Crystals that contain sodium compared by band gap and effective hole mass

Below are the band gap and effective hole mass of 9 crystals that contain sodium. The values are results of PBE calculations carried out with SIESTA. The crystal structures had been relaxed with PBEsol before these calculations.

<table>
<tr><th>crystal</th><th>structure</th><th>band gap (eV)</th><th>hole mass (mₑ)</th></tr>
<tr><td>NaLiB2Br8</td><td>Amm2</td><td>4.649</td><td>3.711</td></tr>
<tr><td>NaLiTa2O6</td><td>R3</td><td>3.303</td><td>2.610</td></tr>
<tr><td>NaLiNb2O6</td><td>R3</td><td>3.063</td><td>2.546</td></tr>
<tr><td>NaLiGa2Se4</td><td>C222_1</td><td>2.027</td><td>1.414</td></tr>
<tr><td>NaAg2IBr2</td><td>P3m1</td><td>1.625</td><td>0.797</td></tr>
<tr><td>NaFeS2O8</td><td>C2/m</td><td>0.769</td><td>1.698</td></tr>
<tr><td>NaScTe2</td><td>I4/mcm</td><td>0.661</td><td>0.533</td></tr>
<tr><td>NaInTe2</td><td>I4/mcm</td><td>0.588</td><td>0.464</td></tr>
<tr><td>NaLaW2Se8</td><td>I-4</td><td>0.528</td><td>0.978</td></tr>
</table>

The largest effective hole mass in the table is that of NaLiB2Br8, 3.711 mₑ, and the smallest is that of NaInTe2, 0.464 mₑ. A larger band gap usually goes together with a larger effective hole mass in this table. NaScTe2 has a larger band gap than NaLaW2Se8 (0.661 eV against 0.528 eV), but its effective hole mass is smaller (0.533 mₑ against 0.978 mₑ).